The band gap, density and formation energy of 11 crystals of space group P31m that contain nitrogen were calculated with PBEsol in VASP, and the results are collected in the following table.

| crystal | band gap (eV) | density (g/cm³) | formation energy (eV/atom) |
|---|---|---|---|
| Ga3InBi2N6 | 0.000 | 7.8 | 0.10 |
| Al2Ga3InSb3N3 | 0.000 | 5.5 | -0.17 |
| Al2GaIn9N12 | 0.148 | 6.4 | -0.25 |
| Sc2AlB3N6 | 2.266 | 3.4 | -0.89 |
| Ga3InSb2N6 | 0.000 | 6.3 | 0.04 |
| Al5GaAs2N4 | 0.177 | 4.1 | -0.72 |
| ScAl3In2N6 | 2.136 | 4.8 | -0.96 |
| GaIn5N6 | 0.000 | 6.8 | -0.12 |
| ZrHf3Ti2C3N3 | 0.000 | 9.9 | -1.28 |
| AlIn5N6 | 0.254 | 6.5 | -0.26 |
| AlB5N6 | 4.920 | 3.5 | -1.26 |

The mean band gap is 0.054 eV for the 6 crystals that contain gallium and 1.915 eV for all other crystals in the table. A larger band gap is, for most entries, accompanied by a lower density. One exception concerns AlIn5N6 and Al2Ga3InSb3N3. The band gap is larger for AlIn5N6 (0.254 eV) than for Al2Ga3InSb3N3 (0.000 eV), whereas the density is higher for AlIn5N6 (6.5 g/cm³) than for Al2Ga3InSb3N3 (5.5 g/cm³).